Below are the minimum direct gap and ionisation energy of 13 films with (100) faces, all calculated with r2SCAN using VASP. The geometries come from a prior relaxation carried out with PBE.

```
crystal,crystal structure,film,minimum direct gap (eV),ionisation energy (eV)
AgInTe2(100),P-42_1m,7.3 Å,1.270,5.3
AlIn2AsP2(100),Imm2,4.2 Å,2.290,5.7
ZrO2(100),P4_2/nmc,5.4 Å,3.104,5.2
Al6Ga4Sb5As5(100),–,"8 Å, Sb at the surface",0.836,4.8
SiO2(100),C222_1,13.1 Å,2.081,6.8
Ta2O5(100),Pmmn,9.7 Å,2.788,6.4
SnCO4(100),I-4,9.7 Å,2.694,8.8
YNbO4(100),P2_1,10.4 Å,3.346,7.1
SnPb4Se5(100),I4/mmm,4.4 Å,1.642,4.9
Pd2TeSe3(100),P2_1,18.2 Å,0.646,4.9
SnO2(100),rutile,12.1 Å,1.907,8.5
GaIn2Sb2As(100),Imm2,8.9 Å,1.025,4.8
Sr2PdO3(100),Immm,3.6 Å,0.913,1.7
```

Crystals with a higher ionisation energy mostly have a larger minimum direct gap as well. An exception to this is SnO2(100). Its ionisation energy (8.5 eV) is higher than that of ZrO2(100) (5.2 eV), yet its minimum direct gap (1.907 eV) is smaller than the 3.104 eV of ZrO2(100).